**Results for sheets that contain aluminium, band gap, mean nearest-neighbour distance and ionisation energy**

Below are the band gap, mean nearest-neighbour distance and ionisation energy for 6 sheets that contain aluminium, calculated with PBEsol as implemented in SIESTA.

| crystal | band gap (eV) | mean nearest-neighbour distance (Å) | ionisation energy (eV) |
|---|---|---|---|
| LiAlI4 | 1.534 | 2.7789 | 5.8 |
| Al2SeS | 1.988 | 2.3958 | 6.0 |
| LiAlBr4 | 3.105 | 2.5287 | 6.7 |
| LiAlCl4 | 4.568 | 2.3538 | 7.5 |
| AlClO | 5.966 | 2.0200 | 7.6 |
| AlCl3 | 5.405 | 2.3419 | 7.8 |

As a rough rule in this table, the band gap is larger for crystals whose ionisation energy is higher, although not every pair follows it. This does not hold for AlCl3 and AlClO: the ionisation energy of AlCl3 is higher (7.8 eV compared with 7.6 eV), but its band gap is smaller, 5.405 eV against 5.966 eV. Averaged over the 3 entries that contain chlorine, the band gap is 5.313 eV, while the remaining crystals average 2.209 eV.